Table of density of states near the Fermi level and work function: films with (110) faces

Here we compare 7 films with (110) faces by their density of states near the Fermi level and work function. The values are not measured but calculated, with LDA in VASP 6.6.1. All structures had first been relaxed with r2SCAN, and the calculations were then done on them.

```
crystal,crystal structure,film,DOS within 0.2 eV of the Fermi level (states/eV per atom),work function (eV)
LiMgPdSn(110),F-43m,9.1 Å,0.335,3.77
Ni3Sn4(110),C2/m,3.8 Å,0.740,4.63
NiW(110),P4/mmm,3.7 Å,1.321,4.69
TiAlRu2(110),P4/mmm,4.3 Å,1.244,4.83
GaFe(110),CsCl type,6.1 Å,1.357,4.86
Cr2In(110),I4/mmm,8.5 Å,0.753,4.87
IrO2(110),I4_1/amd,8.2 Å,0.634,6.50
```

Knowing the work function of a crystal in this table tells us little about its density of states near the Fermi level. Looking down the column for work function, we find the largest value for IrO2(110) (6.50 eV) and the smallest for LiMgPdSn(110) (3.77 eV). With a work function of 4.63 eV, Ni3Sn4(110) is very close to NiW(110), at 4.69 eV. The density of states near the Fermi level is another matter: 0.740 states/eV per atom for Ni3Sn4(110), 1.321 states/eV per atom for NiW(110).